### Isotopically pure lattice thermal conductivity at 300 K and longitudinal speed of sound across crystals that contain mercury, as calculated

For 13 crystals that contain mercury, the isotopically pure lattice thermal conductivity at 300 K and longitudinal speed of sound were calculated with PET-MAD-S 1.6 in UPET, and the table gathers the results.

| crystal | structure | lattice thermal conductivity at 300 K, single isotopes (W/(m K)) | longitudinal speed of sound (km/s) |
|---|---|---|---|
| CdHgSeS | Pmm2 | 0.8 | 3.3 |
| MgHg4S5 | I-4m2 | 1.1 | 3.4 |
| HgTe | zinc blende | 1.5 | 2.5 |
| CdHgS2 | P3m1 | 1.6 | 3.5 |
| MgHgSe2 | P-4m2 | 1.6 | 3.4 |
| ZnHgS2 | P3m1 | 1.6 | 3.8 |
| ZnHgSeS | R3m | 1.8 | 3.6 |
| Al2HgTe4 | I-4 | 2.0 | 3.1 |
| HgAl2Se4 | I-4 | 2.1 | 3.6 |
| CaHgF4 | P4/nmm | 2.3 | 4.6 |
| Al2HgS4 | I-4 | 2.7 | 4.3 |
| CaHgF4 | P4/mmm | 2.9 | 4.6 |
| BeHgS2 | P3m1 | 3.8 | 4.3 |

In most rows, isotopically pure lattice thermal conductivity at 300 K and longitudinal speed of sound move together: a higher isotopically pure lattice thermal conductivity at 300 K usually comes with a higher longitudinal speed of sound. The rule does not hold for every pair. Al2HgTe4 has a higher isotopically pure lattice thermal conductivity at 300 K than CdHgS2 (2.0 W/(m K) against 1.6 W/(m K)), yet a lower longitudinal speed of sound (3.1 km/s against 3.5 km/s). Of all the crystals listed, BeHgS2 has the highest isotopically pure lattice thermal conductivity at 300 K (3.8 W/(m K)) and CdHgSeS the lowest isotopically pure lattice thermal conductivity at 300 K (0.8 W/(m K)).